This table gives density, formation energy and effective hole mass for 10 crystals that contain zinc. None of these values are measured. They come from PBE calculations carried out in VASP.

```
crystal      structure  density (g/cm³)  formation energy (eV/atom)  hole mass (mₑ)
CaZn5O6          P-4m2              4.9                     -1.6352            1.71
MgZn3Cd2O6          R3              5.4                     -1.4715            0.43
Mg4ZnSe5          C2/m              4.5                     -1.0617            0.53
Zn8Se3S5          P3m1              4.5                     -0.7554            0.40
Zn5CdSe2S4        P3m1              4.5                     -0.7265            0.34
Zn7HgS8             Pm              4.5                     -0.7027            0.47
MgZnSiGeN4          P1              4.5                     -0.6820            1.32
Mg2Zn3Te4Se        R3m              4.6                     -0.6447            0.27
Zn7HgSe8            Pm              5.5                     -0.6277            0.23
ZnPb3S4           R-3m              7.0                     -0.4768            0.19
```

The formation energy and the effective hole mass tend to move in opposite directions here: a higher formation energy usually comes with a smaller effective hole mass. MgZnSiGeN4 and MgZn3Cd2O6 go against this trend. MgZnSiGeN4 has the higher formation energy of the two (-0.6820 eV/atom against -1.4715 eV/atom), yet its effective hole mass (1.32 mₑ) is larger than that of MgZn3Cd2O6 (0.43 mₑ). The same kind of deviation appears when Zn7HgS8 is compared with Zn8Se3S5. The formation energy is higher for Zn7HgS8 than for Zn8Se3S5, at -0.7027 eV/atom and -0.7554 eV/atom respectively, whereas the effective hole mass is larger for Zn7HgS8 than for Zn8Se3S5, at 0.47 mₑ against 0.40 mₑ. ZnPb3S4 has the highest formation energy in the table (-0.4768 eV/atom), and CaZn5O6 the lowest (-1.6352 eV/atom).